**Films with (110) faces: maximum atomic spin moment and work function**

Scope: 16 films with (110) faces. Quantities: maximum atomic spin moment and work function. All were calculated with PBEsol in SIESTA 5.4.2.

| crystal | crystal structure | film | max. spin moment of an atom (μB) | work function (eV) |
|---|---|---|---|---|
| MnGaCo2(110) | Heusler | 8.0 Å | 3.33 | 4.576 |
| AlFeCoNi(110) | P4mm | 4.1 Å | 2.79 | 4.648 |
| Ni2CuPt(110) | – | 8 Å, Cu at the surface | 0.69 | 4.387 |
| MnPd(110) | CsCl type | 13.0 Å | 4.29 | 4.388 |
| Ni(110) | – | 7 Å, Ni at the surface | 0.76 | 4.344 |
| FePt(110) | P4/mmm | 11.4 Å | 3.15 | 4.743 |
| Co5Pd2(110) | – | 9 Å, Pd at the surface | 1.79 | 4.569 |
| HfTiCrN3(110) | I4mm | 6.5 Å | 2.92 | 2.729 |
| Ni3Pd(110) | Pmmm | 6.2 Å | 0.79 | 5.117 |
| FeCo(110) | CsCl type | 9.9 Å | 2.86 | 4.707 |
| GaFe3(110) | Fm-3m | 4.0 Å | 2.77 | 4.466 |
| FeNi5(110) | Pmmm | 8.0 Å | 2.95 | 5.043 |
| CoNiPt2(110) | – | 8 Å, Ni at the surface | 1.89 | 5.152 |
| ZrCrN2(110) | P4/mmm | 8.8 Å | 2.95 | 2.759 |
| Al2CoAg(110) | P4mm | 4.5 Å | 0.05 | 4.416 |
| Co(110) | – | 9 Å, Co at the surface | 1.85 | 4.179 |

The maximum atomic spin moment of MnPd(110) is the largest in the set (4.29 μB). The maximum atomic spin moment of Al2CoAg(110) is the smallest (0.05 μB). In this table the maximum atomic spin moment and the work function show no clear relation. A similar maximum atomic spin moment does not mean a similar work function. HfTiCrN3(110) and FeNi5(110) show 2.92 μB and 2.95 μB, but 2.729 eV and 5.043 eV.